**Defect formation energy and outward shift of the neighbours of point defects in crystals that contain silicon**

We calculated the defect formation energy and outward shift of the neighbours of 9 point defects in crystals that contain silicon with MACE-MPA-0, using MACE. The results are summarized in the table.

| crystal | crystal structure | defect | defect formation energy (eV) | mean outward shift of neighbours (Å) |
|---|---|---|---|---|
| SiC | P3m1 | Si vacancy (site 1 of 5), cell of 39 atoms | 6.242 | 0.2 |
| Si5SnC6 | P3m1 | Si vacancy (site 5 of 5), cell of 35 atoms | 5.831 | 0.3 |
| ScNi2Si2 | I4/mmm | Sc vacancy, cell of 24 atoms | 3.768 | 0.0 |
| Si2GeSnO8 | Cmm2 | Ge-on-Si antisite (site 1 of 2), cell of 24 atoms | 2.811 | 0.1 |
| Be2Si2As3P | Pm | As vacancy (site 2 of 3), cell of 31 atoms | 1.954 | 0.2 |
| ScCuSi | P-62m | Cu-on-Si antisite (next to 3 Cu and 6 Sc), cell of 27 atoms | 1.704 | 0.0 |
| VNiSi | half-Heusler | V vacancy, cell of 23 atoms | 1.184 | 0.1 |
| Si6SnPb | R3m | Pb vacancy, cell of 31 atoms | 0.410 | -0.6 |
| Si7Sn | P-43m | Si-on-Sn antisite, cell of 32 atoms | 0.012 | -0.2 |

The defect formation energy is highest for the Si vacancy in SiC and lowest for the Si-on-Sn antisite in Si7Sn, with values of 6.242 eV and 0.012 eV. In most cases, a crystal whose defect formation energy is higher also has a larger outward shift of the neighbours. For the Sc vacancy in ScNi2Si2 and the As vacancy in Be2Si2As3P, the relation is reversed. The defect formation energy of the Sc vacancy in ScNi2Si2 is higher (3.768 eV against 1.954 eV), but its outward shift of the neighbours is smaller (0.0 Å against 0.2 Å).

The energies refer to neutral defects, formed by exchanging atoms with the pure elements.